This table holds calculated values for 19 point defects in crystals that contain nitrogen. It gives their maximum shift of a host atom and outward shift of the neighbours. r2SCAN in the unnamed plane-wave code was used.

| crystal | crystal structure | defect | max. shift of a host atom (Å) | mean outward shift of neighbours (Å) |
|---|---|---|---|---|
| AlGaIn2N4 | P3m1 | Al vacancy, cell of 31 atoms | 0.3 | 0.330 |
| LiGe2N3 | Cmc2_1 | N vacancy (3-fold site), cell of 35 atoms | 0.2 | -0.104 |
| Mg3BN3 | P4/mmm | Mg vacancy (5-fold site), cell of 55 atoms | 0.2 | 0.172 |
| AlGa2In3N6 | Cm | Ga-on-In antisite (site 2 of 3), cell of 36 atoms | 0.2 | -0.154 |
| AlGa2N3 | P6_3mc | N vacancy (next to 3 Al and 1 Ga), cell of 47 atoms | 0.2 | -0.031 |
| Hf2Ti2NbN5 | R3m | N vacancy (site 1 of 5), cell of 39 atoms | 0.1 | 0.049 |
| Sc3Al2GaN6 | R3 | Ga-on-Sc antisite, cell of 24 atoms | 0.1 | -0.111 |
| ZrHf5TiN7 | R3m | N vacancy (site 7 of 7), cell of 41 atoms | 0.1 | 0.065 |
| ZrHfTiN3 | P3m1 | Ti vacancy, cell of 23 atoms | 0.1 | 0.102 |
| HfTiCN | R3m | Hf vacancy, cell of 63 atoms | 0.1 | 0.080 |
| Hf3InN4 | Pm-3m | In-on-Hf antisite, cell of 64 atoms | 0.1 | 0.022 |
| MgHf3N4 | Pm-3m | Mg vacancy, cell of 31 atoms | 0.1 | 0.093 |
| Si3Ge3N8 | Cc | Si-on-Ge antisite (site 1 of 3), cell of 28 atoms | 0.1 | -0.079 |
| NbMoN2 | P-6m2 | Nb vacancy, cell of 47 atoms | 0.1 | 0.082 |
| Ta5NbN6 | Pm | N vacancy (site 1 of 6), cell of 23 atoms | 0.1 | -0.006 |
| HfTi2N3 | P-3m1 | N vacancy (next to 3 Hf and 3 Ti), cell of 23 atoms | 0.1 | 0.032 |
| CrMo3C2N2 | P-6m2 | N-on-C antisite, cell of 32 atoms | 0.0 | 0.017 |
| HfWCN | P3m1 | C vacancy, cell of 35 atoms | 0.0 | 0.029 |
| Ta2W2CN3 | Cmm2 | W-on-Ta antisite, cell of 32 atoms | 0.0 | -0.014 |

There is no clear link between the outward shift of the neighbours and the maximum shift of a host atom here.